# Calculated electron affinity, band gap and ionisation energy of films with (110) faces

The electron affinity, band gap and ionisation energy of 7 films with (110) faces are shown below. They were computed with VASP at the rev-vdW-DF2 level. The calculations used structures relaxed beforehand with r2SCAN.

```
crystal       crystal structure    film  electron affinity (eV)  band gap (eV)  ionisation energy (eV)
ThCl4(110)             I4_1/amd  17.9 Å                   4.669           3.62                     8.3
Zn3SO2(110)              Cmc2_1   5.1 Å                   4.485           1.95                     6.4
AgGaS2(110)               I-42d   6.0 Å                   4.219           1.91                     6.1
InAgSe2(110)              I-42d   6.4 Å                   4.515           1.31                     5.8
BP(110)             zinc blende  16.0 Å                   5.275           0.42                     5.7
MgGeP2(110)               I-42d   6.1 Å                   4.790           0.62                     5.4
InSb(110)           zinc blende  13.8 Å                   4.267           0.39                     4.7
```

The table shows a tendency. The higher the ionisation energy, the larger the band gap, in most cases. Compare BP(110) and MgGeP2(110). The ionisation energy is 5.7 eV for BP(110) and 5.4 eV for MgGeP2(110). The band gap is 0.42 eV for BP(110) and 0.62 eV for MgGeP2(110). So BP(110) has the higher ionisation energy but the smaller band gap. Of the crystals in the table, ThCl4(110) has the largest band gap, at 3.62 eV. InSb(110) has the smallest, at 0.39 eV.